# Band gap and refractive index of crystals that contain nitrogen

The table lists 7 crystals that contain nitrogen together with their band gap and refractive index, as calculated with PBE in Quantum ESPRESSO. All geometries come from an earlier relaxation with LDA. The mean atomic mass needs no calculation, since the formula fixes it.

```
crystal  structure  band gap (eV)  mean atomic mass (u)  long-wavelength refractive index
YScAlN3       P3m1           0.27                    34                             3.074
Zr2SN2    P6_3/mmc           0.61                    49                             3.092
Li3N      P6_3/mmc           1.25                     9                             2.310
ScInN2        P3m1           1.58                    47                             2.594
GaN       wurtzite           2.12                    42                             2.374
AlN       wurtzite           4.33                    20                             2.119
BN        wurtzite           5.15                    12                             2.141
```

As a rough rule here, the higher the refractive index, the smaller the band gap. The trend does not hold for Zr2SN2 compared with YScAlN3. With 3.092 against 3.074, Zr2SN2 has the higher refractive index, but its band gap of 0.61 eV is larger than that of YScAlN3, which is 0.27 eV.